This page collects calculated values of defect formation energy and maximum shift of a host atom for 11 point defects in crystals that contain cadmium. All calculations were carried out in SevenNet 0.13.0 with SevenNet-l3i5+D3(BJ).

```
crystal	crystal structure	defect	defect formation energy (eV)	max. shift of a host atom (Å)
Cd2SnO4	Pbam	Cd vacancy, cell of 27 atoms	4.4	0.62
Mg2ZnCdO4	P4/mmm	O vacancy (next to 4 Mg and 2 Zn), cell of 31 atoms	5.8	0.21
Cd4Hg2Se3S3	P3m1	Hg-on-Cd antisite (site 2 of 4), cell of 36 atoms	0.8	0.03
ZnCdTeSe	R3m	Zn-on-Te antisite, cell of 28 atoms	2.4	0.32
CdTe	wurtzite	Cd-on-Te antisite, cell of 36 atoms	2.8	0.16
Cd5Te4S	R3m	Cu interstitial, cell of 31 atoms	1.0	0.17
Cd6TeSe5	R3	Se vacancy (site 3 of 3), cell of 23 atoms	2.7	0.83
Al2CdSnO6	P-3m1	O vacancy (next to 1 Al), cell of 29 atoms	2.2	0.57
Lu4CdNi	F-43m	Lu vacancy (next to 3 Ni), cell of 23 atoms	2.0	0.16
Mg3Zn2CdSe6	P3m1	Se vacancy (site 2 of 6), cell of 35 atoms	3.9	0.90
CdSnO3	C2/m	Sn-on-Cd antisite, cell of 30 atoms	-0.2	0.10
```

Among the crystals listed, the Se vacancy in Mg3Zn2CdSe6 has the largest maximum shift of a host atom, at 0.90 Å, while the Hg-on-Cd antisite in Cd4Hg2Se3S3 has the smallest, at 0.03 Å. Crystals with a higher defect formation energy tend to have a larger maximum shift of a host atom as well, although the trend is not without exceptions. One departure concerns the O vacancy in Mg2ZnCdO4 and the Se vacancy in Cd6TeSe5. The defect formation energy is 5.8 eV for the O vacancy in Mg2ZnCdO4 and 2.7 eV for the Se vacancy in Cd6TeSe5, while the maximum shift of a host atom is 0.21 Å and 0.83 Å respectively, so the maximum shift of a host atom of the O vacancy in Mg2ZnCdO4 is smaller despite the higher defect formation energy. Another exception concerns the Cd-on-Te antisite in CdTe and the O vacancy in Al2CdSnO6. Although the defect formation energy of the Cd-on-Te antisite in CdTe (2.8 eV) is higher than that of the O vacancy in Al2CdSnO6 (2.2 eV), the maximum shift of a host atom of the Cd-on-Te antisite in CdTe (0.16 Å) is smaller than that of the O vacancy in Al2CdSnO6 (0.57 Å).

All defects considered here are neutral. Their energies are given for atoms exchanged with the pure elements.